Using VASP with PBE, maximum atomic spin moment and maximum gap near the Fermi level were calculated for 16 point defects in crystals that contain silicon. The table gives the results. The crystal structures were relaxed beforehand with PBEsol.

| crystal | crystal structure | defect | max. spin moment of an atom (μB) | max. gap near the Fermi level (eV) |
|---|---|---|---|---|
| Sc2Si2O7 | C2/m | 25% Mg | 0.2 | 4.45 |
| SiO2 | Ima2 | 4.17% N | 0.5 | 3.95 |
| LuScSi2O7 | C2 | Lu interstitial, cell of 34 atoms | 0.2 | 3.89 |
| Mg2SiGeN4 | P2_1 | Mg vacancy (site 2 of 2), cell of 31 atoms | 0.3 | 2.88 |
| Si3N4 | P6_3/m | C-doped, cell of 42 atoms | 0.4 | 2.80 |
| Si5GeN8 | Pm | C-doped, cell of 28 atoms | 0.4 | 2.79 |
| Si3GeO8 | C2 | Si vacancy (site 2 of 2), cell of 23 atoms | 0.8 | 2.78 |
| Si2GeN4 | P2_1/m | Ge vacancy, cell of 27 atoms | 0.7 | 2.74 |
| Zn4SiSnO8 | I-4 | Zn vacancy, cell of 27 atoms | 0.3 | 1.91 |
| Si3Ge3N8 | R3 | N vacancy (next to 3 Si), cell of 27 atoms | 0.1 | 1.65 |
| SiGeO4 | Cmmm | 6.25% N, +2% biaxial strain in the (001) plane | 0.6 | 1.59 |
| SnSiO4 | Cmmm | N-doped, cell of 24 atoms | 0.5 | 1.36 |
| ZrHf2Si3N8 | P1 | N vacancy (site 8 of 8), cell of 27 atoms | 0.2 | 1.10 |
| TiSiC2 | P3m1 | P-doped, cell of 48 atoms | 0.2 | 0.94 |
| SiGeSnN4 | Pm | 6.25% C | 0.4 | 0.85 |
| TiSiO4 | P2/c | 12.5% N | 0.5 | 0.82 |

Between TiSiO4 with 12.5% N (0.82 eV) and Sc2Si2O7 with 25% Mg (4.45 eV) lies the whole spread of maximum gap near the Fermi level in this table. No clear relation between maximum gap near the Fermi level and maximum atomic spin moment shows up in this table.

For C-doped Si5GeN8 the maximum gap near the Fermi level is 2.79 eV and for the Ge vacancy in Si2GeN4 it is 2.74 eV, nearly equal. The maximum atomic spin moment, however, is 0.4 μB for C-doped Si5GeN8 and 0.7 μB for the Ge vacancy in Si2GeN4. Averaged over the 3 crystals that contain tin, the maximum gap near the Fermi level is 1.37 eV, against 2.49 eV for the rest.